**Minimum direct gap and effective electron mass of crystals that contain selenium**

The table lists the minimum direct gap and effective electron mass of 9 crystals that contain selenium, calculated with AM05 in SIESTA. A prior PBEsol relaxation fixes the structures used here.

```
crystal	structure	minimum direct gap (eV)	electron mass (mₑ)
Zn5Te2Se2S	R3m	0.6	0.110
Zn4TeSe2S	P3m1	0.5	0.121
Zn2SeS	P3m1	1.8	0.143
Mg4TeSe2S	P3m1	1.6	0.224
Mg5Se2S3	Cm	3.0	0.225
Mg3Cd3Se2S4	Cm	0.7	0.263
BaNa3LuSe4	P-43m	2.7	0.327
Na2Pd3Se4	Fddd	0.6	0.421
LaAlSe3	R-3c	0.7	0.696
```

We see no clear trend linking the effective electron mass to the minimum direct gap in these data. LaAlSe3 tops the table in effective electron mass with 0.696 mₑ. Zn5Te2Se2S sits at the bottom with 0.110 mₑ.